Survey of density of states near the Fermi level and work function in films that contain germanium

This table collects the density of states near the Fermi level and work function of 10 films that contain germanium. The values come from r2SCAN calculations carried out in the unnamed plane-wave code. The structures used here are those obtained by relaxation with PBEsol.

```
crystal           crystal structure                    film  DOS within 0.2 eV of the Fermi level (states/eV per atom)  work function (eV)
Co4SiGe3(010)                    Cm                   9.1 Å                                                       0.69                4.92
NiPtGe(100)                    Pmmn                   7.0 Å                                                       0.66                4.85
Ni6Ge2P(10-10)                P-62m                  21.2 Å                                                       0.31                4.84
NiPtGe2(010)                 P2_1/c                   8.9 Å                                                       0.38                4.83
NiPdSiGe(100)                Pmn2_1                   3.4 Å                                                       0.50                4.75
PdPtSiGe(001)                P2_1/m                  12.2 Å                                                       0.30                4.64
FeGe(001)                     P2_13                   4.6 Å                                                       0.64                4.59
NiPdGe2(100)                 Pmn2_1                   7.0 Å                                                       0.40                4.55
W2MoSi5Ge(010)                   Cm                   4.5 Å                                                       0.48                4.53
Th5Ge2Pb3(11-20)                  –  9 Å, Ge at the surface                                                       0.69                3.01
```

The largest work function in the table belongs to Co4SiGe3(010) (4.92 eV), the smallest to Th5Ge2Pb3(11-20) (3.01 eV). The work function and the density of states near the Fermi level show no evident connection here.